A look at the distance to the site's neighbours and change in volume per atom of point defects in crystals that contain aluminium

For this comparison I took 12 point defects in crystals that contain aluminium and calculated their distance to the site's neighbours and change in volume per atom with EAM, using LAMMPS.

```
crystal      crystal structure                                           defect  mean distance to neighbours (Å)  change in volume (%)
Al7Cu                     P2/m                       Pb-doped, cell of 32 atoms                             3.01                 3.757
Al3Ag                     Cmmm                       Pb-doped, cell of 32 atoms                             3.01                 3.209
Mg5Al3                    Amm2                       Pb-doped, cell of 64 atoms                             3.16                 1.099
Al2Ni3Pt3                 Pmmm  25% Fe, +2.4% biaxial strain in the (001) plane                             2.59                -2.760
AlFe3                    Fm-3m                                         12.5% Pb                             2.67                 3.283
Al3Cu3AgPt5               P2/m                                           20% Au                             2.76                 1.949
Al4Ag3                  I4/mmm                                         16.7% Au                             2.87                -0.379
Al3Pt2                   P-3m1                       Ni-doped, cell of 30 atoms                             2.65                -0.816
Al4Ag                    P-6m2                                           25% Pb                             3.39                 5.626
Al3Pt5                    Pbam                       Pb-doped, cell of 32 atoms                             2.93                 3.050
Al4Cu                   I4/mmm                       Fe-doped, cell of 25 atoms                             2.75                -0.059
Al2Cu             antifluorite                                           25% Co                             2.53                -0.295
```

The distances to the site's neighbours range from 2.53 Å for Al2Cu with 25% Co up to 3.39 Å for Al4Ag with 25% Pb. I see a general tendency for the distance to the site's neighbours to be larger when the change in volume per atom is larger. It is a tendency, not a law. The tendency does not hold for AlFe3 with 12.5% Pb compared with Pb-doped Mg5Al3. Although the change in volume per atom of AlFe3 with 12.5% Pb is larger (3.283 % against 1.099 %), its distance to the site's neighbours, 2.67 Å, is smaller than the 3.16 Å of Pb-doped Mg5Al3. If I separate the 4 crystals that contain silver from the others, their mean distance to the site's neighbours comes to 3.01 Å, compared with 2.79 Å.